**Calculated maximum zone-centre phonon frequency without LO shift, elastic constant C11 and elastic constant C12 of crystals of space group R-3m that contain sulfur**

For 6 crystals of space group R-3m that contain sulfur, the maximum zone-centre phonon frequency without LO shift, elastic constant C11 and elastic constant C12 have been calculated with PBEsol, using VASP 6.6.1. The results are collected in the table below.

```
crystal,"max. phonon at Γ, no LO shift (cm⁻¹)",C11 (GPa),C12 (GPa)
Y2Ni3S2,359.84,148.17,65.4
CaMgS2,313.42,125.13,40.6
SrMgS2,278.68,106.22,42.3
LuTlS2,277.11,96.49,26.0
BaMgS2,261.23,82.90,44.2
Sn2SeS,181.29,100.66,30.2
```

- Where the maximum zone-centre phonon frequency without LO shift is higher, the elastic constant C11 is usually higher too.
- LuTlS2 and Sn2SeS form an exception: the higher maximum zone-centre phonon frequency without LO shift belongs to LuTlS2 (277.11 cm⁻¹, compared with 181.29 cm⁻¹), whereas its elastic constant C11 (96.49 GPa) is lower than that of Sn2SeS (100.66 GPa).
- Along CaMgS2 313.42 cm⁻¹, SrMgS2 278.68 cm⁻¹, BaMgS2 261.23 cm⁻¹, where a single element descends its group, each step brings a decrease in the maximum zone-centre phonon frequency without LO shift.
- At the upper end of the range, Y2Ni3S2 reaches a maximum zone-centre phonon frequency without LO shift of 359.84 cm⁻¹. At the lower end stands Sn2SeS, with 181.29 cm⁻¹.